## Data on crystals that contain nitrogen: shear modulus and Debye temperature

Calculations with PBEsol in the unnamed plane-wave code gave the shear modulus and Debye temperature listed here for 12 crystals that contain nitrogen.

| crystal | shear modulus (GPa) | elastic Debye temperature (K) |
|---|---|---|
| BeCuN (P2_1/c) | 46.0 | 481.17 |
| SrCuN (P6_3/mmc) | 50.3 | 385.25 |
| GaInN2 (P3m1) | 71.2 | 460.42 |
| Al2GaIn2N5 (R3m) | 78.1 | 534.49 |
| ZnMoN2 (P6_3/mmc) | 114.2 | 586.22 |
| Cr2N (P-31m) | 157.2 | 747.34 |
| Ta2Mo2CN (I-4m2) | 158.3 | 501.36 |
| TiNbCN (P4mm) | 195.3 | 816.59 |
| HfTiCN (P4/mmm) | 200.7 | 676.22 |
| Ti2VCN2 (I4mm) | 206.0 | 951.90 |
| Ta2WMoN4 (Amm2) | 207.2 | 584.35 |
| Ta2NbN3 (Amm2) | 247.9 | 655.71 |

Of all entries, Ta2NbN3 has the highest shear modulus (247.9 GPa) and BeCuN the lowest (46.0 GPa). Across the table, the shear modulus tends to be higher in crystals whose Debye temperature is higher. The tendency does not hold for Cr2N and Ta2WMoN4. Although the Debye temperature of Cr2N, 747.34 K, is higher than that of Ta2WMoN4, 584.35 K, its shear modulus of 157.2 GPa is lower than the 207.2 GPa of Ta2WMoN4. At nearly equal Debye temperature, 586.22 K for ZnMoN2 and 584.35 K for Ta2WMoN4, the two crystals differ clearly in shear modulus, with 114.2 GPa and 207.2 GPa.